For 13 crystals of four elements, the bulk modulus, longitudinal speed of sound and transverse speed of sound given here were calculated with PET-MAD-S 1.6, using UPET 0.3.1.

```
crystal      structure  bulk modulus (GPa)  longitudinal speed of sound (km/s)  transverse speed of sound (km/s)
Ge2SnTe2Se       P-3m1                  47                                 3.7                              2.17
ScAl4GaN6           Cm                 187                                 9.2                              5.14
SrTaNO2         I4/mcm                 179                                 6.5                              3.89
AlGaIn6P8           P1                  68                                 5.1                              2.78
InCuSeS           Pmm2                  64                                 4.2                              2.07
KSnPBr2          P-6m2                  29                                 3.6                              1.96
AlGa3Bi3P           Cm                  47                                 3.6                              2.08
Y3Ag3SiPb2       P-62m                  77                                 4.0                              2.24
Cs4LiAgBi2        Amm2                  12                                 2.0                              1.06
WMoP3N              Cm                 161                                 6.3                              3.85
Cd12TeSeS10         P1                  57                                 4.0                              1.77
In4AsPN2         P-42m                  88                                 4.8                              2.42
Ga2Cu2Te3S          C2                  57                                 4.1                              2.19
```

The bulk modulus ranges from 12 GPa for Cs4LiAgBi2 to 187 GPa for ScAl4GaN6. Crystals with a higher bulk modulus tend, on the whole, to have a higher longitudinal speed of sound as well. Y3Ag3SiPb2 and InCuSeS illustrate that the relation is not strict: Y3Ag3SiPb2 has the higher bulk modulus of the two (77 GPa against 64 GPa), yet the lower longitudinal speed of sound (4.0 km/s against 4.2 km/s). A mean bulk modulus of 154 GPa is found for the 4 entries that contain nitrogen, compared with 51 GPa for the rest of the table.